On the transverse speed of sound and Young's modulus of crystals that contain lead

In this table you will find 16 crystals that contain lead. I computed their transverse speed of sound and Young's modulus with MACE-MPA-0, running MACE 0.3.16. Keep in mind that some of these crystals exist only on paper, and calculations like these do not show which of them can be made.

<table>
<tr><th>crystal</th><th>structure</th><th>transverse speed of sound (km/s)</th><th>Young's modulus (GPa)</th></tr>
<tr><td>Li2PbO2</td><td>C2/c</td><td>1.505</td><td>34</td></tr>
<tr><td>Au4PbBi</td><td>F-43m</td><td>0.963</td><td>39</td></tr>
<tr><td>Y2InPb5</td><td>I4/mmm</td><td>1.226</td><td>40</td></tr>
<tr><td>SrSn2Pb</td><td>P4/mmm</td><td>1.584</td><td>47</td></tr>
<tr><td>PbTe</td><td>rock salt</td><td>1.610</td><td>52</td></tr>
<tr><td>Sn3PbS4</td><td>R-3m</td><td>1.976</td><td>58</td></tr>
<tr><td>LaSn2Pb</td><td>P4/mmm</td><td>1.622</td><td>58</td></tr>
<tr><td>BaTiSnPbO6</td><td>Imm2</td><td>2.270</td><td>87</td></tr>
<tr><td>In3Ru2Pb</td><td>Pmma</td><td>2.014</td><td>99</td></tr>
<tr><td>VPbB2O6</td><td>R-3</td><td>2.708</td><td>104</td></tr>
<tr><td>Zr2SiPb</td><td>Pmn2_1</td><td>2.303</td><td>110</td></tr>
<tr><td>Li4ZrPbO6</td><td>C2</td><td>2.831</td><td>110</td></tr>
<tr><td>Ca2PbO4</td><td>Pbam</td><td>2.975</td><td>133</td></tr>
<tr><td>PbSb2O6</td><td>R-3m</td><td>2.853</td><td>152</td></tr>
<tr><td>Hg2GePbO6</td><td>R-3</td><td>2.405</td><td>152</td></tr>
<tr><td>SrHf2PbO6</td><td>Pmm2</td><td>2.844</td><td>181</td></tr>
</table>

As a rough rule, the higher the Young's modulus, the higher the transverse speed of sound, with some exceptions. Compare Hg2GePbO6 and Li4ZrPbO6. The Young's modulus is 152 GPa for Hg2GePbO6 and 110 GPa for Li4ZrPbO6, the transverse speed of sound 2.405 km/s and 2.831 km/s. Here the crystal with the higher Young's modulus has the lower transverse speed of sound, contrary to the trend. Here is another case that does not fit. Compared with Ca2PbO4, SrHf2PbO6 has the higher Young's modulus, 181 GPa against 133 GPa, and still its transverse speed of sound is lower: 2.844 km/s as opposed to 2.975 km/s.